## Calculated volume per atom and density of crystals of space group Pm that contain nitrogen

We compute the volume per atom and density of 9 crystals of space group Pm that contain nitrogen with PET-OMat-S, using UPET, and collect the results in the table below. Unlike the other columns, the mean atomic mass is not a calculated result. It follows from the formula alone.

| crystal | volume per atom (Å³) | mean atomic mass (u) | density (g/cm³) |
|---|---|---|---|
| Al2GaBN4 | 9.7 | 23.82 | 4.1 |
| Ti3Si3N8 | 12.3 | 24.28 | 3.3 |
| Al2InBN4 | 10.7 | 29.45 | 4.6 |
| Zr3Si3N8 | 13.8 | 33.57 | 4.0 |
| Ga3AlN4 | 11.5 | 36.52 | 5.3 |
| Ge3Sn3N8 | 14.9 | 49.01 | 5.5 |
| In3BN4 | 13.3 | 51.41 | 6.4 |
| Hf3Si3N8 | 13.6 | 52.27 | 6.4 |
| Ga3In3As5N | 24.1 | 78.52 | 5.4 |

With 24.1 Å³, Ga3In3As5N reaches the largest volume per atom of the set. Al2GaBN4 marks the other end with 9.7 Å³. A larger volume per atom mostly goes with a higher mean atomic mass in this set. The trend does not hold for Zr3Si3N8 and In3BN4. Although the volume per atom of Zr3Si3N8 is larger (13.8 Å³ against 13.3 Å³), its mean atomic mass is lower (33.57 u against 51.41 u).